Calculated densities of states near the Fermi level for crystals that contain niobium

Table of densities of states near the Fermi level for 14 crystals that contain niobium. The calculations were done in Quantum ESPRESSO 7.5 with PBE. All geometries had been relaxed with PBEsol before this step. Mean atomic mass comes straight from the formula, not from the calculations.

```
crystal             DOS within 0.2 eV of the Fermi level (states/eV per atom)  mean atomic mass (u)
Ti2NbMoN4 (P4/mmm)                                                       0.54                 42.58
Hf2NbW2N5 (Cm)                                                           0.30                 88.76
TiNbCN (R3m)                                                             0.34                 41.70
NbMo2 (Fmmm)                                                             0.54                 94.94
NbSbF (R3m)                                                              0.43                 77.89
NbSiC2 (P6_3mc)                                                          0.41                 36.25
TiNb2CN2 (Imm2)                                                          0.35                 45.62
TiNbO4 (Cmmm)                                                            0.57                 34.13
NbW (Cmmm)                                                               0.61                138.37
NbWMoSi6 (Fmm2)                                                          0.28                 60.13
Nb5CN4 (P-6m2)                                                           0.30                 53.26
NbCd2C2 (Imm2)                                                           0.49                 68.35
NbRuO4 (Cmmm)                                                            0.68                 43.00
NbWSi4 (Cmmm)                                                            0.25                 64.85
```

Sorting by density of states near the Fermi level leaves the mean atomic mass column without any clear trend. The density of states near the Fermi level runs from 0.25 states/eV per atom for NbWSi4 up to 0.68 states/eV per atom for NbRuO4.